Calculated density and volume per atom of crystals that contain arsenic

The table below lists the density and volume per atom of 11 crystals that contain arsenic, calculated with PET-MAD-S 1.6 in UPET. From the formula alone follows the mean atomic mass, so this column is not a calculated result.

| crystal | structure | mean atomic mass (u) | density (g/cm³) | volume per atom (Å³) |
|---|---|---|---|---|
| AlIn2AsP2 | Cm | 66 | 4.418 | 24.65 |
| Ag4AsH | R-3m | 85 | 8.842 | 15.88 |
| B3As2P | Imm2 | 36 | 4.553 | 12.96 |
| Ga5As3N2 | Imm2 | 60 | 5.703 | 17.51 |
| MgAl2As2 | R-3m | 46 | 3.523 | 21.51 |
| LaAs2 | P2_1/c | 96 | 6.260 | 25.53 |
| Zr2Hf2AsC3 | R-3m | 81 | 9.343 | 14.45 |
| Ag4AsF | R-3m | 88 | 8.395 | 17.32 |
| Al2Ga2SbAs3 | Pmm2 | 67 | 4.601 | 24.36 |
| Nb5MoAs3C3 | P3m1 | 68 | 8.068 | 14.09 |
| Ga4SbAs4N | R3m | 71 | 5.455 | 21.75 |

The density ranges from 3.523 g/cm³ for MgAl2As2 to 9.343 g/cm³ for Zr2Hf2AsC3. In general, a higher density goes with a higher mean atomic mass in this table, though not in every case. One case against the tendency: Zr2Hf2AsC3, with a higher density than LaAs2 (9.343 g/cm³ against 6.260 g/cm³), has a mean atomic mass of 81 u, which is lower than the 96 u of LaAs2. Although its atoms are heavier, LaAs2 is the less dense of the two because they take up more room, 25.53 Å³ per atom against 14.45 Å³ for Zr2Hf2AsC3. An exception of the same kind is Ga5As3N2 compared with Al2Ga2SbAs3. Here Ga5As3N2 has the higher density (5.703 g/cm³ against 4.601 g/cm³ for Al2Ga2SbAs3), and its mean atomic mass is nevertheless lower (60 u against 67 u). More room per atom explains the result: Al2Ga2SbAs3 has 24.36 Å³ per atom and Ga5As3N2 only 17.51 Å³, so Al2Ga2SbAs3 is the less dense crystal despite its heavier atoms. Taking only the 3 crystals that contain aluminium, the mean density comes to 4.181 g/cm³. The remaining crystals give 7.077 g/cm³. B3As2P and Al2Ga2SbAs3 have nearly the same density (4.553 g/cm³ and 4.601 g/cm³) but clearly different values of mean atomic mass (36 u and 67 u).